Below are 11 point defects in crystals that contain titanium. For each, the table gives defect formation energy, maximum shift of a host atom and maximum gap near the Fermi level as calculated with r2SCAN in VASP.

```
crystal    crystal structure                                            defect  defect formation energy (eV)  max. shift of a host atom (Å)  max. gap near the Fermi level (eV)
HfTi3O8                   Cm        Ti vacancy (site 1 of 3), cell of 35 atoms                         16.57                          0.458                                1.31
ZrHfTi2O8                 P2         O vacancy (site 2 of 4), cell of 23 atoms                          6.27                          0.146                                2.82
MgTiO3                  C2/m         O vacancy (5-fold site), cell of 29 atoms                          6.57                          0.073                                2.38
SrCaTi2O6              I-42m               Sr-on-Ca antisite, cell of 40 atoms                         −0.11                          0.102                                2.56
TiSi4C5                   Cm  C-on-Si antisite (site 4 of 4), cell of 30 atoms                          4.13                          0.234                                1.60
Zr2HfTiO8              I-42m               Ti-on-Zr antisite, cell of 24 atoms                          1.51                          0.229                                3.53
KLaTi2O6              P4/mmm                      Ti vacancy, cell of 39 atoms                         15.80                          0.230                                1.44
HfTiO4                  P2_1                      Hf vacancy, cell of 23 atoms                         16.07                          1.029                                1.73
BaTiO3                  Amm2               Ti-on-Ba antisite, cell of 30 atoms                          3.34                          0.282                                2.47
Zr3TiO8                I-42m         O vacancy (3-fold site), cell of 23 atoms                          6.16                          0.200                                2.55
SrTiO3      cubic perovskite                       O vacancy, cell of 39 atoms                          6.05                          0.105                                2.41
```

- The Ti-on-Zr antisite in Zr2HfTiO8 has the largest maximum gap near the Fermi level in the table, 3.53 eV. The Ti vacancy in HfTi3O8 has the smallest maximum gap near the Fermi level, 1.31 eV.
- Maximum gap near the Fermi level and defect formation energy tend to move in opposite directions. Where the maximum gap near the Fermi level is larger, the defect formation energy is mostly lower.
- The O vacancy in ZrHfTi2O8 goes against this: its maximum gap near the Fermi level is larger than that of the C-on-Si antisite in TiSi4C5 (2.82 eV against 1.60 eV), yet its defect formation energy is higher (6.27 eV against 4.13 eV).
- The 3 crystals that contain zirconium have a mean maximum gap near the Fermi level of 2.97 eV. The others have a mean maximum gap near the Fermi level of 1.99 eV.